This table covers 8 crystals that contain zinc. For each it gives mean nearest-neighbour distance, Young's modulus and band gap, as calculated with PBEsol using the unnamed plane-wave code. Calculated with PBEsol, band gaps usually come out smaller than in measurement.

| crystal | structure | mean nearest-neighbour distance (Å) | Young's modulus (GPa) | band gap (eV) |
|---|---|---|---|---|
| ZnCdHgO3 | C2/m | 2.09 | 48.92 | 0.19 |
| Zn2SeS | P4/mmm | 2.57 | 112.52 | 0.00 |
| Zn2Cd4Te3Se3 | Cm | 2.56 | 45.79 | 0.23 |
| MgZnO2 | Cmmm | 1.95 | 92.16 | 1.95 |
| Ba2ZnAsN | P2_1/m | 2.34 | 61.96 | 0.59 |
| V2ZnAl5 | Cmmm | 2.63 | 236.11 | 0.00 |
| BaZn3Ga | I4mm | 2.76 | 59.33 | 0.00 |
| ZnWN2 | P6_3/mmc | 2.13 | 310.94 | 0.24 |

ZnWN2 has the highest Young's modulus in the table, 310.94 GPa. Zn2Cd4Te3Se3 has the lowest Young's modulus, 45.79 GPa. Knowing the Young's modulus of a crystal here says little about its band gap.